**Crystals of two elements compared by Fermi velocity, degree of spin polarisation near the Fermi level, density of states near the Fermi level and maximum atomic spin moment**

Calculations with PBEsol in FLEUR MaX-R8.1 give the Fermi velocity, degree of spin polarisation near the Fermi level, density of states near the Fermi level and maximum atomic spin moment shown here. The set holds 13 crystals of two elements.

| crystal | structure | mean Fermi velocity (×10⁵ m/s) | degree of spin polarisation (%) | DOS within 0.2 eV of the Fermi level (states/eV per atom) | max. spin moment of an atom (μB) |
|---|---|---|---|---|---|
| GdCu | CsCl type | 4.5 | 1.21 | 0.841 | 7.0 |
| GdPt3 | Cu3Au type | 4.2 | 2.72 | 0.667 | 6.9 |
| NdPt3 | Cu3Au type | 0.7 | 90.32 | 4.094 | 2.9 |
| Fe2Pd | P-3m1 | 2.7 | 72.29 | 1.077 | 2.8 |
| CoF3 | ReO3 type | 2.1 | 71.42 | 1.042 | 2.5 |
| FeCo3 | Pmmm | 3.1 | 53.60 | 0.999 | 2.5 |
| CoRh | P3m1 | 3.0 | 9.39 | 1.252 | 1.7 |
| TmAl3 | Cu3Au type | 1.0 | 88.00 | 2.636 | 1.3 |
| NbFe3 | Cu3Au type | 3.5 | 37.86 | 1.064 | 1.0 |
| Fe3Mo | Cu3Au type | 3.1 | 41.85 | 1.104 | 0.6 |
| NbMn | Cmmm | 3.9 | 33.04 | 1.115 | 0.6 |
| Ni2Cu | I4/mmm | 1.9 | 59.71 | 1.803 | 0.5 |
| NiAg | I4_1/amd | 2.2 | 59.10 | 1.219 | 0.3 |

Fermi velocity and degree of spin polarisation near the Fermi level tend to move in opposite directions. Where the Fermi velocity is higher, the degree of spin polarisation near the Fermi level is mostly lower. Fe2Pd goes against this. Its Fermi velocity is higher than that of Ni2Cu, 2.7 ×10⁵ m/s against 1.9 ×10⁵ m/s. Yet its degree of spin polarisation near the Fermi level is higher: 72.29 % against 59.71 %. NbFe3 and CoRh also break the pattern. NbFe3 has the higher Fermi velocity, 3.5 ×10⁵ m/s against 3.0 ×10⁵ m/s. Yet its degree of spin polarisation near the Fermi level is higher: 37.86 % against 9.39 %. Compare the two ends. GdCu shows the highest Fermi velocity, 4.5 ×10⁵ m/s. NdPt3 shows the lowest Fermi velocity, 0.7 ×10⁵ m/s.